The table lists 9 point defects in crystals that contain germanium together with their maximum gap near the Fermi level and defect formation energy, as calculated with PBEsol in VASP.

```
crystal	crystal structure	defect	max. gap near the Fermi level (eV)	defect formation energy (eV)
SiGe	zinc blende	Ge-on-Si antisite, cell of 32 atoms	0.5	-0.06
Si7Ge	Cm	Ge-on-Si antisite (site 3 of 7), cell of 32 atoms	0.5	0.05
Zn4SiGeO8	I-4	Ge-on-Zn antisite, cell of 28 atoms	1.4	1.86
HfGe5N8	I-4	N vacancy (next to 3 Ge), cell of 27 atoms	0.6	2.49
SiGeO4	C222_1	Ge-on-Si antisite, cell of 24 atoms	4.0	3.51
SiGe3O8	C2	O vacancy (site 4 of 4), cell of 23 atoms	3.9	3.99
Si2GeN4	Pm	Ge interstitial, cell of 43 atoms	2.0	5.04
Si3Ge3N8	Imm2	Si vacancy (6-fold site), cell of 27 atoms	1.8	8.81
LiTaGeO5	C2/c	Ta vacancy, cell of 31 atoms	2.7	19.26
```

As a rough rule here, the larger the maximum gap near the Fermi level, the higher the defect formation energy. The Ge-on-Si antisite in SiGeO4 and the Si vacancy in Si3Ge3N8 go against this. The maximum gap near the Fermi level of the Ge-on-Si antisite in SiGeO4 is larger (4.0 eV versus 1.8 eV), but its defect formation energy, 3.51 eV, is lower than the 8.81 eV of the Si vacancy in Si3Ge3N8. Of the crystals in the table, the Ta vacancy in LiTaGeO5 has the highest defect formation energy, at 19.26 eV, and the Ge-on-Si antisite in SiGe the lowest, at -0.06 eV.

The defects are neutral, and their energies are for atoms exchanged with the pure elements.